## Data on gadolinium-doped crystals: distance to the site's neighbours and change in volume per atom

The values in this table are calculated distance to the site's neighbours and change in volume per atom for 9 gadolinium-doped crystals, obtained with PET-OMat-S as implemented in UPET 0.3.1.

| crystal | crystal structure | defect | mean distance to neighbours (Å) | change in volume (%) |
|---|---|---|---|---|
| Rh | fcc | Gd-doped, cell of 27 atoms | 2.77 | 2.6 |
| SrTiO3 | cubic perovskite | Gd-doped, cell of 40 atoms | 2.15 | 4.9 |
| HfN | rock salt | Gd-doped, cell of 32 atoms | 2.36 | 1.6 |
| CeO2 | fluorite | Gd-doped, cell of 24 atoms | 2.40 | 0.3 |
| CdS | zinc blende | Gd-doped, cell of 32 atoms | 2.66 | 1.4 |
| MoN | P6_3/mmc | Gd-doped, cell of 32 atoms | 2.33 | 2.2 |
| LiNbO3 | R3c | Gd-doped, cell of 40 atoms | 2.23 | 2.8 |
| PbSe | rock salt | Gd-doped, cell of 32 atoms | 2.97 | -0.2 |
| Ce2YO3 | P-3m1 | Gd-doped, cell of 24 atoms | 2.41 | 0.4 |

The largest change in volume per atom in the table belongs to Gd-doped SrTiO3, at 4.9 %, and the smallest to Gd-doped PbSe, at -0.2 %. A larger distance to the site's neighbours is, as a rule, accompanied by a smaller change in volume per atom. Compare Gd-doped Rh and Gd-doped CeO2: the distance to the site's neighbours is 2.77 Å for Gd-doped Rh and 2.40 Å for Gd-doped CeO2, while the change in volume per atom is 2.6 % and 0.3 %. So the crystal with the larger distance to the site's neighbours here has the larger change in volume per atom.